For 16 crystals that contain tantalum, the formation energy and density were calculated with PET-OMat-S using UPET, and the results are given below. Unlike the other columns, the mean atomic mass follows directly from each formula.

| crystal | formation energy (eV/atom) | density (g/cm³) | mean atomic mass (u) |
|---|---|---|---|
| TiTa (Cmmm) | 0.06 | 10.7 | 114 |
| TiTaNb2Ru8 (R3m) | −0.05 | 10.9 | 102 |
| Ta7Ni6 (R-3m) | −0.27 | 14.3 | 125 |
| TiTaAl9W (Fmm2) | −0.30 | 5.8 | 55 |
| Ta2Nb2WP5 (R-3m) | −0.33 | 9.1 | 89 |
| Ta2NbAl9 (C2/m) | −0.35 | 6.0 | 58 |
| Ti3TaSi2Ge2 (Pmmm) | −0.40 | 6.9 | 66 |
| ZrTi2TaSi4 (Pmmm) | −0.44 | 6.2 | 60 |
| Ta2NbP3 (P-3m1) | −0.47 | 9.3 | 91 |
| TiTaVSi6 (P2) | −0.49 | 5.9 | 50 |
| TaCuN2 (R-3m) | −0.60 | 9.0 | 68 |
| Li2TaNbSe6 (P4/m) | −0.63 | 5.4 | 76 |
| TiTaVC3 (Imm2) | −0.67 | 8.6 | 53 |
| Zr2TaCo2Si3 (Cmc2_1) | −0.79 | 7.8 | 71 |
| HfTaN2 (P4/mmm) | −1.36 | 14.4 | 97 |
| CsK3Ta2Cl12 (P-4m2) | −1.81 | 3.2 | 58 |

Of all entries, HfTaN2 has the highest density (14.4 g/cm³) and CsK3Ta2Cl12 the lowest (3.2 g/cm³). A higher density is, as a rule, accompanied by a higher mean atomic mass.

TiTaVC3 and Li2TaNbSe6 go against this tendency. The density of TiTaVC3 is higher (8.6 g/cm³ against 5.4 g/cm³), yet its mean atomic mass is lower: 53 u against 76 u. Density is mean atomic mass divided by volume per atom. The atoms of Li2TaNbSe6 are heavier on average than those of TiTaVC3, but their volume per atom is larger, 23.48 Å³ against 10.20 Å³. This makes Li2TaNbSe6 the less dense of the two.